The table below collects the defect formation energy and maximum shift of a host atom for 11 hydrogen interstitials, computed with PBEsol in VASP.

\begin{tabular}{lrrrr}
\hline
crystal & crystal structure & defect & defect formation energy (eV) & max. shift of a host atom (Å) \\
\hline
Ti & fcc & H interstitial, cell of 28 atoms & -0.8 & 0.0 \\
Y3Si2I & P-3m1 & H interstitial, cell of 25 atoms & -0.4 & 0.2 \\
Co & fcc & H interstitial, cell of 28 atoms & -0.1 & 0.0 \\
PtRh & R-3m & H interstitial, cell of 33 atoms & 0.2 & 0.1 \\
BaMg4Si3 & P4/mmm & H interstitial, cell of 33 atoms & 0.5 & 0.1 \\
Al3InSb4 & P-43m & H interstitial, cell of 33 atoms & 1.2 & 1.0 \\
Si5Ge & C2/m & H interstitial, cell of 25 atoms & 1.4 & 0.4 \\
BaSrNb2O6 & P4/mmm & H interstitial, cell of 31 atoms & 1.4 & 0.5 \\
Si & P6\_3/mmc & H interstitial, cell of 37 atoms & 1.4 & 0.4 \\
Y2O3 & Ia-3 & H interstitial, cell of 41 atoms & 2.1 & 0.3 \\
Lu2YF9 & P-3m1 & H interstitial, cell of 37 atoms & 3.8 & 1.1 \\
\hline
\end{tabular}

There's a trend here: go to a larger maximum shift of a host atom and the defect formation energy tends to be higher too. One exception is the H interstitial in Al3InSb4 against the H interstitial in Y2O3: the H interstitial in Al3InSb4 has the larger maximum shift of a host atom (1.0 Å against 0.3 Å), yet its defect formation energy is lower, 1.2 eV against 2.1 eV. Here we treat the defects as neutral, and the energies assume atoms are exchanged with the pure elements.